In the following table, 14 point defects in crystals that contain zirconium are compared by their distance to the site's neighbours and change in volume per atom, each value calculated with r2SCAN+D3(BJ) in VASP 6.6.1.

| crystal | crystal structure | defect | mean distance to neighbours (Å) | change in volume (%) |
|---|---|---|---|---|
| ZrHf3S8 | C2/m | 12.5% As | 2.71 | 0.1 |
| Zr2Pt3Se7S3 | P3m1 | 14.3% As | 2.47 | −2.0 |
| ZrTiS4 | P-3m1 | 12.5% P | 2.48 | −0.9 |
| Zr2TeSe2S | P3m1 | Bi-doped, cell of 36 atoms | 2.98 | 0.3 |
| ZrMoS4 | P-6m2 | Br-doped, cell of 24 atoms | 2.64 | 1.4 |
| ZrHfSn2Se4S4 | C2/m | 25% N | 2.10 | −5.1 |
| ZrHfTi2Se8 | P3m1 | 12.5% P | 2.47 | −2.3 |
| ZrHf2SeS5 | P3m1 | Sb-doped, cell of 36 atoms | 2.93 | 0.6 |
| ZrHfSe2S2 | P-3m1 | As-doped, cell of 24 atoms | 2.66 | −0.7 |
| ZrPt2Se6 | P-3m1 | As-doped, cell of 36 atoms | 2.51 | −1.1 |
| ZrHfTa2Se8 | P2/m | 6.25% As | 2.60 | −0.1 |
| ZrSe2 | CdI2 type | V-doped, cell of 27 atoms | 2.58 | −2.7 |
| ZrHfTeS3 | P3m1 | V-doped, cell of 24 atoms | 2.45 | −3.1 |
| ZrHf4Se10 | P-3m1 | 3.33% Sb | 2.88 | −0.1 |

Br-doped ZrMoS4 has the largest change in volume per atom in the table, 1.4 %, and ZrHfSn2Se4S4 with 25% N the smallest change in volume per atom, −5.1 %. In most cases, a crystal with a larger distance to the site's neighbours also has a larger change in volume per atom. An exception to the tendency is found in ZrHf4Se10 with 3.33% Sb and Br-doped ZrMoS4, where the distance to the site's neighbours is larger for ZrHf4Se10 with 3.33% Sb (2.88 Å versus 2.64 Å) while the change in volume per atom of ZrHf4Se10 with 3.33% Sb is smaller (−0.1 % versus 1.4 %).